# Computed elastic constant C33, mean nearest-neighbour distance, elastic constant C13 and transverse speed of sound for crystals that contain niobium

This table gathers elastic constant C33, mean nearest-neighbour distance, elastic constant C13 and transverse speed of sound for 11 crystals that contain niobium. All of them came from MACE-MPA-0 calculations run in MACE.

| crystal | structure | C33 (GPa) | mean nearest-neighbour distance (Å) | C13 (GPa) | transverse speed of sound (km/s) |
|---|---|---|---|---|---|
| NbMnC2 | P6_3/mmc | 590 | 2.10 | 209.2 | 4.0 |
| NbS | I4_1md | 353 | 2.51 | 213.8 | 3.6 |
| NbMoN | P3m1 | 401 | 2.13 | 220.6 | 1.9 |
| NbMnN | I-4m2 | 119 | 2.09 | 61.6 | 3.3 |
| Zr2Hf2NbO10 | R-3m | 309 | 2.18 | 217.7 | 3.5 |
| Na2Li2Ta3NbO12 | R3 | 201 | 1.99 | 58.9 | 3.2 |
| Nb4WC2N3 | P-6m2 | 696 | 2.22 | 247.2 | 4.1 |
| TaNbMoC3 | I4mm | 618 | 2.18 | 175.2 | 4.3 |
| NbAlNiRu | P4mm | 215 | 2.59 | 175.4 | 2.7 |
| Nb2WCN2 | P3m1 | 657 | 2.20 | 230.2 | 3.5 |
| NbAl2Ir | I-4m2 | 249 | 2.74 | 155.4 | 2.4 |

Crystals with a higher elastic constant C13 mostly had a higher elastic constant C33 as well. One exception was Zr2Hf2NbO10 compared with TaNbMoC3. Its elastic constant C13 was higher, at 217.7 GPa versus 175.2 GPa, but its elastic constant C33, at 309 GPa, was lower than the 618 GPa of TaNbMoC3. Averaged over the 4 crystals that contain carbon, the elastic constant C13 came to 215.4 GPa. For the others it was 157.6 GPa.